The table below holds the Debye temperature, Poisson's ratio and mean nearest-neighbour distance for 9 crystals of space group Cmmm. All values are computed with LDA in VASP 6.6.1.

```
crystal  elastic Debye temperature (K)  Poisson's ratio  mean nearest-neighbour distance (Å)
SiGeO4                             921           0.2503                               1.7966
TiSiO4                             952           0.2655                               1.8131
HfSiO4                             672           0.2778                               1.8361
SiPbO4                             419           0.3772                               1.8441
RhIr3O8                            477           0.3499                               1.9410
TiPbO4                             462           0.3309                               1.9796
Al2Co                              519           0.3167                               2.4504
TaSi                               382           0.2980                               2.5671
ZnAg3                              246           0.3811                               2.7683
```

On the whole, a larger mean nearest-neighbour distance goes with a lower Debye temperature in this table. Compare Al2Co with SiPbO4. With 2.4504 Å against 1.8441 Å, Al2Co has a larger mean nearest-neighbour distance, yet its Debye temperature of 519 K is higher than the 419 K of SiPbO4.

For TiSiO4 I get a mean nearest-neighbour distance of 1.8131 Å and for SiPbO4 one of 1.8441 Å, nearly the same. The Debye temperature, however, is 952 K for TiSiO4 and 419 K for SiPbO4. The mean nearest-neighbour distance ranges from 1.7966 Å for SiGeO4 up to 2.7683 Å for ZnAg3.